Consider the following 10 crystals of three elements. Their volume per atom and net spin moment per atom were calculated using VASP 6.6.1 at the PBE level, and the results are given in the table.

\begin{tabular}{lrr}
\hline
crystal & volume per atom (Å³) & net moment per atom (μB) \\
\hline
Ga2Co5P (Pbam) & 11.28 & 0.22 \\
LaMn9Si4 (I4/mcm) & 13.00 & 0.47 \\
VNiAs (Pnma) & 13.08 & 0.00 \\
Zn6Cr6B (Fd-3m) & 13.40 & 0.00 \\
NaTmO2 (I4\_1/amd) & 13.52 & 0.50 \\
Zr2TiAl (R-3m) & 19.92 & 0.00 \\
YCoSn (Pnma) & 20.42 & 0.00 \\
Ba2Mn3As4 (I222) & 23.96 & 0.12 \\
Lu12In2Fe3 (I4/mmm) & 24.64 & 0.00 \\
Ba2MnGe3 (Fddd) & 28.04 & 0.64 \\
\hline
\end{tabular}

The largest volume per atom in the table belongs to Ba2MnGe3, at 28.04 Å³, and the smallest to Ga2Co5P, at 11.28 Å³. The net spin moment per atom does not follow the volume per atom in any obvious way here. Compare Zn6Cr6B and NaTmO2. Their volumes per atom are nearly equal (13.40 Å³ and 13.52 Å³), whereas the net spin moment per atom is 0.00 μB for the one and 0.50 μB for the other.